The table lists defect formation energy and maximum gap near the Fermi level for 8 point defects in crystals that contain molybdenum, all calculated with PBE in SIESTA.

| crystal | crystal structure | defect | defect formation energy (eV) | max. gap near the Fermi level (eV) |
|---|---|---|---|---|
| Cr2MoSi6 | C222 | Cr-on-Mo antisite, cell of 36 atoms | 0.3 | 0.22 |
| WMoO6 | P4mm | Mo-on-W antisite, cell of 32 atoms | 0.9 | 0.25 |
| W2MoSi6 | C222 | Si vacancy (next to 3 Mo, 5 Si and 2 W), cell of 35 atoms | 1.1 | 0.26 |
| W3MoO12 | P4 | W vacancy (site 2 of 3), cell of 31 atoms | 17.2 | 0.27 |
| MoTeS | – | Te vacancy, sheet, cell of 35 atoms | 1.6 | 0.45 |
| W2MoS6 | – | S vacancy (next to 2 Mo and 1 W), sheet, cell of 26 atoms | 2.9 | 0.89 |
| MgMo2P2O10 | P1 | Mo vacancy (site 2 of 2), cell of 29 atoms | 1.4 | 1.30 |
| Ba2CaMoO6 | I4/m | Ba vacancy, cell of 39 atoms | 8.5 | 2.11 |

The largest maximum gap near the Fermi level in the table is that of the Ba vacancy in Ba2CaMoO6 (2.11 eV), the smallest that of the Cr-on-Mo antisite in Cr2MoSi6 (0.22 eV). In crystals whose maximum gap near the Fermi level is larger, the defect formation energy is mostly higher. The Mo vacancy in MgMo2P2O10 goes against this: its maximum gap near the Fermi level is larger than that of the W vacancy in W3MoO12 (1.30 eV against 0.27 eV), yet its defect formation energy of 1.4 eV is lower than the 17.2 eV of the W vacancy in W3MoO12. Averaged over the 4 crystals that contain tungsten, the maximum gap near the Fermi level is 0.42 eV. The remaining crystals average 1.02 eV. The defect energies are for neutral defects, with atoms exchanged with the pure elements.